Maximum shift of a host atom, outward shift of the neighbours and density of states near the Fermi level for point defects in crystals that contain indium

For 9 point defects in crystals that contain indium, the maximum shift of a host atom, outward shift of the neighbours and density of states near the Fermi level below were calculated with PBEsol using the unnamed code.

```
crystal      crystal structure                                                       defect  max. shift of a host atom (Å)  mean outward shift of neighbours (Å)  DOS within 0.4 eV of the Fermi level (states/eV per atom)
In3Cu8Sn                   R3m                   Cu vacancy (site 4 of 4), cell of 35 atoms                          0.071                                 -0.03                                                       0.26
In3Cu8Ag                   R3m  In vacancy (next to 3 Ag, 12 Cu and 1 In), cell of 35 atoms                          0.527                                 -0.05                                                       0.36
MnInO3                P6_3/mmc                    O vacancy (4-fold site), cell of 29 atoms                          0.088                                 -0.06                                                       0.19
InFe3O6                     R3                          Fe-on-In antisite, cell of 40 atoms                          0.163                                 -0.07                                                       0.70
In7Sb2As5                 Immm                   In vacancy (site 3 of 4), cell of 27 atoms                          0.231                                 -0.08                                                       0.58
Ac3In                 P6_3/mmc                                 Ac vacancy, cell of 23 atoms                          0.412                                 -0.10                                                       1.14
Nb15In                   Pm-3m                   Nb vacancy (site 2 of 4), cell of 31 atoms                          0.133                                 -0.11                                                       1.08
Ga3InSb2As2               Pmm2                   Ga vacancy (site 1 of 2), cell of 31 atoms                          0.674                                 -0.34                                                       0.29
In4BSb3As2                 R3m                  Sb vacancy (next to 4 In), cell of 29 atoms                          0.680                                 -0.55                                                       0.21
```

The Sb vacancy in In4BSb3As2 has the largest maximum shift of a host atom in the table (0.680 Å), the Cu vacancy in In3Cu8Sn the smallest maximum shift of a host atom (0.071 Å). A larger maximum shift of a host atom tends to go with a smaller outward shift of the neighbours. The tendency fails for the In vacancy in In3Cu8Ag compared with the Nb vacancy in Nb15In: maximum shift of a host atom 0.527 Å against 0.133 Å, yet outward shift of the neighbours -0.05 Å against -0.11 Å, so its outward shift of the neighbours is larger despite its larger maximum shift of a host atom. With almost equal maximum shift of a host atom, 0.674 Å for the Ga vacancy in Ga3InSb2As2 and 0.680 Å for the Sb vacancy in In4BSb3As2, the two differ clearly in outward shift of the neighbours: -0.34 Å against -0.55 Å. The maximum shift of a host atom averages 0.528 Å among the 3 crystals that contain arsenic and 0.232 Å among the others.